**Band gaps in a set of crystals that contain cadmium**

Listed below are 9 crystals that contain cadmium together with their band gaps, as obtained from calculations with WC in FLEUR. The underlying structures are those obtained from an earlier relaxation with PBEsol. The column for mean atomic mass requires no calculation, since it is determined by the chemical formula.

| crystal | band gap (eV) | mean atomic mass (u) |
|---|---|---|
| CdHgTeSe (R3m) | 0.0 | 129.9 |
| La2Mg5Cd3 (C222) | 0.0 | 73.7 |
| KCdBi (P4/nmm) | 0.0 | 120.2 |
| CdSn2Pb3Se6 (Cmmm) | 0.0 | 120.4 |
| ZnInCdCuS4 (I-4) | 0.5 | 60.5 |
| AlCd2AgTe4 (I-42m) | 0.8 | 108.8 |
| Mg2ZnCdO4 (Pm) | 1.4 | 36.3 |
| Ta2Cd2O7 (Fd-3m) | 2.0 | 63.5 |
| Mg3CdF8 (Cmmm) | 4.9 | 28.1 |

The mean atomic mass and the band gap show a broad tendency to run in opposite directions. Crystals with a higher mean atomic mass mostly have a smaller band gap. The trend does not hold for all pairs. The mean atomic mass of AlCd2AgTe4 is higher than that of La2Mg5Cd3 (108.8 u against 73.7 u), but its band gap is larger (0.8 eV against 0.0 eV). Taken as a group, the 3 crystals that contain magnesium have a mean band gap of 2.1 eV, against 0.6 eV for the rest of the table.